Listed here are 6 sheets that contain selenium together with their band gap, ionisation energy and electron affinity, which were computed with r2SCAN+D3(BJ) using GPAW. Before these calculations, all structures were relaxed with PBE+D3(BJ).

```
crystal                                form  band gap (eV)  ionisation energy (eV)  electron affinity (eV)
Al2SeS                             3 layers            1.8                    5.94                    4.09
GaSe                               3 layers            1.7                    5.56                    3.82
HgSnSe2                        single layer            1.6                    5.82                    4.20
GeSnSe2S2                      single layer            0.5                    6.08                    5.61
Sb2Se3     turned 180°, Se over a deeper Se            0.5                    5.23                    4.77
GeSnSe4                            3 layers            0.2                    5.98                    5.76
```

There is a general tendency for the band gap to be smaller in crystals whose electron affinity is larger. Al2SeS and GaSe go against this: Al2SeS has the larger electron affinity of the two (4.09 eV against 3.82 eV), yet its band gap is larger (1.8 eV against 1.7 eV). The band gap ranges from 0.2 eV for GeSnSe4 up to 1.8 eV for Al2SeS.